Calculations with r2SCAN in VASP yielded the volume per atom, band gap, density and formation energy of 13 crystals of space group P-3m1, which are listed below.

| crystal | volume per atom (Å³) | band gap (eV) | density (g/cm³) | formation energy (eV/atom) |
|---|---|---|---|---|
| Ti3NiRh2 | 14.4 | 0.000 | 7.85 | -0.6409 |
| PtGe | 20.2 | 0.000 | 10.98 | -0.1680 |
| SrCa2Se3 | 27.8 | 2.540 | 4.03 | -2.3298 |
| Sn2PbTe3 | 33.2 | 0.436 | 6.90 | -0.3439 |
| Cu5PdSn6 | 18.8 | 0.000 | 8.35 | -0.0782 |
| ScAlBN3 | 10.3 | 1.360 | 3.34 | -0.7583 |
| Mg3As2 | 21.1 | 1.394 | 3.51 | -0.7665 |
| Ti3Nb3C4 | 12.8 | 0.000 | 6.09 | -0.6624 |
| SrCa2S3 | 24.6 | 2.810 | 2.97 | -2.4507 |
| Hg2SnTe2Se | 27.7 | 0.000 | 8.53 | -0.1570 |
| Ge2PbTe3 | 29.3 | 0.587 | 6.95 | -0.1500 |
| SrCa2Te3 | 34.3 | 2.005 | 4.45 | -1.9561 |
| MgScAu6 | 17.7 | 0.000 | 14.63 | -0.5092 |

The density tends to be lower where the band gap is larger, although the trend is not strict. One departure from the trend involves SrCa2Se3 and ScAlBN3: SrCa2Se3 has the larger band gap of the two (2.540 eV versus 1.360 eV) but the higher density (4.03 g/cm³ versus 3.34 g/cm³).